Calculations with PET-OMat-S in UPET provide the surface energy and mean nearest-neighbour distance of 18 films with (311) faces, which are given in the table below.

```
crystal     crystal structure    film  surface energy (J/m²)  mean nearest-neighbour distance (Å)
Be2B(311)        antifluorite  11.0 Å                   2.65                               1.9204
CoSi2(311)           fluorite   8.0 Å                   1.88                               2.2952
Ni3Si(311)         Cu3Au type   7.3 Å                   2.30                               2.3441
Ni3Ge(311)         Cu3Au type   4.3 Å                   1.84                               2.3587
Co3Rh(311)         Cu3Au type   4.3 Å                   2.28                               2.3657
Mo(311)                   bcc   3.8 Å                   2.89                               2.3862
MnNi3(311)         Cu3Au type   6.3 Å                   2.46                               2.4198
Ni(311)                   fcc  11.5 Å                   2.46                               2.4291
GaFe3(311)         Cu3Au type   4.3 Å                   1.99                               2.4300
V(311)                    bcc   5.9 Å                   2.63                               2.4363
Co(311)                   fcc  13.8 Å                   2.60                               2.4389
Fe3Pt(311)         Cu3Au type   4.4 Å                   2.17                               2.5011
Mg2Si(311)       antifluorite   5.7 Å                   1.12                               2.5346
Mg2Ge(311)       antifluorite  17.3 Å                   1.03                               2.6944
Au(311)                   fcc   6.2 Å                   0.79                               2.7105
LiAl3(311)         Cu3Au type  12.1 Å                   0.89                               2.7743
Ag(311)                   fcc  12.5 Å                   0.83                               2.8819
Na2Te(311)       antifluorite   8.7 Å                   0.42                               2.9548
```

Mo(311) shows the highest surface energy in the table (2.89 J/m²), while the lowest belongs to Na2Te(311) (0.42 J/m²). The surface energy and the mean nearest-neighbour distance tend to move in opposite directions: where the surface energy is higher, the mean nearest-neighbour distance is usually smaller. Not every pair follows this pattern. For V(311) the surface energy is 2.63 J/m² and for CoSi2(311) it is 1.88 J/m², so V(311) has the higher surface energy, yet the mean nearest-neighbour distance of V(311), 2.4363 Å, is larger than the 2.2952 Å of CoSi2(311). The tendency is also not followed by Co(311) and Ni3Ge(311). In this pair it is Co(311) that has the higher surface energy, at 2.60 J/m² compared with 1.84 J/m² for Ni3Ge(311). Its mean nearest-neighbour distance, however, is larger, amounting to 2.4389 Å as against 2.3587 Å. Although the surface energy is almost equal for Be2B(311) (2.65 J/m²) and Co(311) (2.60 J/m²), the mean nearest-neighbour distance differs markedly, at 1.9204 Å against 2.4389 Å.